# Listing of volume per atom and minimum direct gap for crystals of space group Cm

The table lists volume per atom and minimum direct gap for 14 crystals of space group Cm, calculated with PBE in GPAW.

| crystal | volume per atom (Å³) | minimum direct gap (eV) |
|---|---|---|
| YAl2GaN4 | 12.884 | 2.518 |
| Y2SiGeO7 | 13.921 | 4.444 |
| KMg2ScF8 | 13.615 | 5.218 |
| SnPb2SeS2 | 27.392 | 0.432 |
| Si9Sn | 21.767 | 0.566 |
| ScInS3 | 22.396 | 1.113 |
| GeSnSb4Se8 | 29.132 | 0.277 |
| YAl2N3 | 12.866 | 2.703 |
| Zn5CdO6 | 12.993 | 0.449 |
| Cd4SeS3 | 26.778 | 0.878 |
| Ge3Sn2Te5 | 30.063 | 0.522 |
| Mg2SiGeO6 | 10.020 | 3.219 |
| AlGa2SbAs2 | 25.748 | 0.353 |
| YAl3N4 | 12.469 | 2.926 |

Across the table, volumes per atom and minimum direct gaps mostly move in opposite directions. Exceptions exist, among them ScInS3 and Zn5CdO6. The volume per atom of ScInS3 is larger (22.396 Å³ versus 12.993 Å³), while its minimum direct gap is larger (1.113 eV versus 0.449 eV). Averaged over the 4 crystals that contain tin, the volume per atom is 27.088 Å³. The others average 16.369 Å³. Of all entries, Mg2SiGeO6 shows the smallest volume per atom, 10.020 Å³, and Ge3Sn2Te5 the largest volume per atom, 30.063 Å³.